### Calculated values of volume per atom, minimum optical phonon frequency, maximum zone-centre phonon frequency without LO shift and density across crystals that contain sulfur

We report the volume per atom, minimum optical phonon frequency, maximum zone-centre phonon frequency without LO shift and density of 10 crystals that contain sulfur. Every value results from a calculation with SevenNet-l3i5 in SevenNet.

```
crystal     structure  volume per atom (Å³)  min. optical phonon at Γ (cm⁻¹)  max. phonon at Γ, no LO shift (cm⁻¹)  density (g/cm³)
ZrGe2S2O4          P1                18.425                               75                                   788              3.7
La2TiNiS6       Fm-3m                20.306                             -149                                   484              4.7
Al2S3            R-3c                17.538                              162                                   408              2.8
Zr3HfS8          Pmm2                21.177                               46                                   359              4.6
GaInS2           I222                23.904                              -77                                   338              4.3
Mg5ZnS6            R3                22.655                               83                                   337              2.3
Cu3Se2S          P3m1                18.968                              -32                                   322              5.6
Cd2Cu2SeS3         Cm                22.504                               41                                   288              4.9
Ni2TeS          P-6m2                16.044                              -67                                   263              7.2
Fe3Se2S         P-3m1                14.274                              -62                                   260              6.9
```

A higher density mostly goes with a lower maximum zone-centre phonon frequency without LO shift in this set. La2TiNiS6 and Mg5ZnS6 illustrate a departure: the density is 4.7 g/cm³ for La2TiNiS6 and 2.3 g/cm³ for Mg5ZnS6, but the maximum zone-centre phonon frequency without LO shift of La2TiNiS6 (484 cm⁻¹) is higher than that of Mg5ZnS6 (337 cm⁻¹). The 3 crystals that contain selenium have a mean maximum zone-centre phonon frequency without LO shift of 290 cm⁻¹, and the remaining ones a mean maximum zone-centre phonon frequency without LO shift of 425 cm⁻¹. With 788 cm⁻¹, ZrGe2S2O4 reaches the highest maximum zone-centre phonon frequency without LO shift of the set. Fe3Se2S marks the other end with 260 cm⁻¹. Negative values in the table stand for imaginary frequencies. Where one appears, the structure does not remain stable in this form.